Screening of point defects in crystals that contain aluminium: outward shift of the neighbours, maximum shift of a host atom, defect formation energy and density of states near the Fermi level

Listed below are the outward shift of the neighbours, maximum shift of a host atom, defect formation energy and density of states near the Fermi level of 12 point defects in crystals that contain aluminium, as obtained from calculations at the PBEsol level with VASP 6.6.1.

```
crystal     crystal structure                                                             defect  mean outward shift of neighbours (Å)  max. shift of a host atom (Å)  defect formation energy (eV)  DOS within 0.4 eV of the Fermi level (states/eV per atom)
ZrAl2                P6_3/mmc                         Al vacancy (site 2 of 2), cell of 35 atoms                                -0.183                          0.198                         2.145                                                        0.5
Al6Pt6W                    Cm                         Al vacancy (site 1 of 4), cell of 25 atoms                                -0.078                          0.198                         1.882                                                        0.4
TiTaAl4                  Imma                         Al vacancy (site 1 of 4), cell of 23 atoms                                -0.049                          0.138                         2.203                                                        0.5
MgAlMo4                  C2/m                                Mo-on-Mg antisite, cell of 36 atoms                                -0.044                          0.138                        -0.693                                                        0.8
TiAl6Mo                  C2/m  Mo-on-Al antisite (next to 8 Al, 1 Mo and 3 Ti), cell of 24 atoms                                -0.025                          0.097                         1.323                                                        0.5
Al2Co               CdI2 type                                       Co vacancy, cell of 26 atoms                                -0.071                          0.082                         1.054                                                        0.7
Al4NiRhRu2               Pmm2                                       Rh vacancy, cell of 31 atoms                                -0.024                          0.075                         2.517                                                        0.4
TiTaAl6                  Cmmm                         Al vacancy (site 1 of 3), cell of 31 atoms                                -0.018                          0.050                         2.366                                                        0.4
Al2NiRh                P4/mmm                                Ni-on-Rh antisite, cell of 32 atoms                                -0.028                          0.042                         0.893                                                        0.4
ZnAl4Pd                  R-3m                                Zn-on-Pd antisite, cell of 24 atoms                                 0.036                          0.039                         2.094                                                        0.3
AlFeCo2               Heusler                                Fe-on-Al antisite, cell of 32 atoms                                -0.034                          0.034                         1.372                                                        0.5
Al2CoNi                  Pmma                                Co-on-Ni antisite, cell of 32 atoms                                -0.008                          0.018                         0.174                                                        0.6
```

In the majority of cases, the crystals of larger maximum shift of a host atom are those of smaller outward shift of the neighbours. One departure from the trend concerns the Rh vacancy in Al4NiRhRu2 and the Fe-on-Al antisite in AlFeCo2. With 0.075 Å against 0.034 Å, the Rh vacancy in Al4NiRhRu2 has the larger maximum shift of a host atom, but its outward shift of the neighbours (-0.024 Å) is larger than that of the Fe-on-Al antisite in AlFeCo2 (-0.034 Å). Defect energies are given for neutral defects, taking the pure elements as the source and sink of exchanged atoms.